### Table of change in volume per atom, density of states near the Fermi level and distance to the site's neighbours for a set of point defects in crystals that contain silicon

The following table gives calculated values for 10 point defects in crystals that contain silicon. The change in volume per atom, density of states near the Fermi level and distance to the site's neighbours were computed with r2SCAN, and all runs were performed with VASP.

| crystal | crystal structure | defect | change in volume (%) | DOS within 0.4 eV of the Fermi level (states/eV per atom) | mean distance to neighbours (Å) |
|---|---|---|---|---|---|
| Si8GeC7 | Pm | 7.14% B | 1.321 | 0.028 | 1.9540 |
| Si7Ge3Sn2 | P3m1 | 4.76% P | -0.341 | 0.132 | 2.4716 |
| MoSi4C5 | P3m1 | 5% N | -0.575 | 0.238 | 1.9920 |
| Si7Sn5 | Cm | 14.3% As | 1.527 | 0.239 | 2.6943 |
| LaIrSi3 | I4mm | Ba-doped, cell of 25 atoms | 1.347 | 0.289 | 3.3156 |
| MgCuSi | P-62m | 16.7% Mn | -2.526 | 0.337 | 2.9094 |
| VSi2 | P6_422 | 11.1% Ti | 1.217 | 0.410 | 2.6029 |
| TiSi2 | Cmcm | 12.5% Sb | 7.469 | 0.413 | 2.9071 |
| HfTi3Si4 | Pm | 12.5% Al | 1.573 | 0.415 | 2.6602 |
| BaAlSi | P-6m2 | La-doped, cell of 24 atoms | -2.489 | 0.436 | 3.4828 |

- The highest density of states near the Fermi level in the table belongs to La-doped BaAlSi (0.436 states/eV per atom), the lowest to Si8GeC7 with 7.14% B (0.028 states/eV per atom).
- On the whole, distance to the site's neighbours and density of states near the Fermi level move in the same direction across the table, although individual crystals depart from this.
- The comparison of Ba-doped LaIrSi3 with HfTi3Si4 with 12.5% Al runs against this tendency. Although the distance to the site's neighbours of Ba-doped LaIrSi3 is larger, at 3.3156 Å compared with 2.6602 Å, its density of states near the Fermi level of 0.289 states/eV per atom is lower than the 0.415 states/eV per atom of HfTi3Si4 with 12.5% Al.
- Si7Sn5 with 14.3% As and HfTi3Si4 with 12.5% Al show that a similar distance to the site's neighbours need not imply a similar density of states near the Fermi level: their distances to the site's neighbours are 2.6943 Å and 2.6602 Å, their densities of states near the Fermi level 0.239 states/eV per atom and 0.415 states/eV per atom.